I ran 17 films with (010) faces that contain nitrogen through CP2K 2026.2 at the PBE level. The table gives their work function and density of states near the Fermi level. Before these runs, the structures were relaxed with a different method, PBEsol.

```
crystal	crystal structure	film	work function (eV)	DOS within 0.2 eV of the Fermi level (states/eV per atom)
Sc3Ga2In5N10(010)	–	8 Å, Ga at the surface	4.86	0.23
ZrHf2CN2(010)	Imm2	6.8 Å	2.52	0.25
Ti2CN(010)	Pmmn	6.4 Å	3.45	0.30
Nb3V2N5(010)	Amm2	21.4 Å	3.89	0.30
ZrTi2N3(010)	Immm	6.5 Å	2.73	0.37
Zr2Ti2NbN5(010)	Immm	8.8 Å	2.55	0.39
Zr2HfN3(010)	Immm	9.1 Å	2.12	0.40
HfTi2N3(010)	C2/c	13.8 Å	2.98	0.43
ZrHfTiN3(010)	Imm2	4.4 Å	2.47	0.47
Zr3Hf2N5(010)	Immm	4.5 Å	2.55	0.48
ZrTi3N4(010)	C2/m	6.1 Å	3.09	0.48
Ta3CN2(010)	Imm2	9.0 Å	4.71	0.50
ZrHfN2(010)	C2/m	8.0 Å	3.18	0.55
Ta2Nb2CN3(010)	C2/m	6.0 Å	4.04	0.60
HfTi3N2(010)	Amm2	13.9 Å	3.33	0.68
HfTiN(010)	Cmmm	7.5 Å	3.54	0.93
Ta2NbN3(010)	Amm2	4.4 Å	4.10	0.95
```

There is no clear trend between density of states near the Fermi level and work function in these crystals. I split the table. The 8 crystals that contain zirconium average 2.65 eV in work function. The remaining ones average 3.88 eV.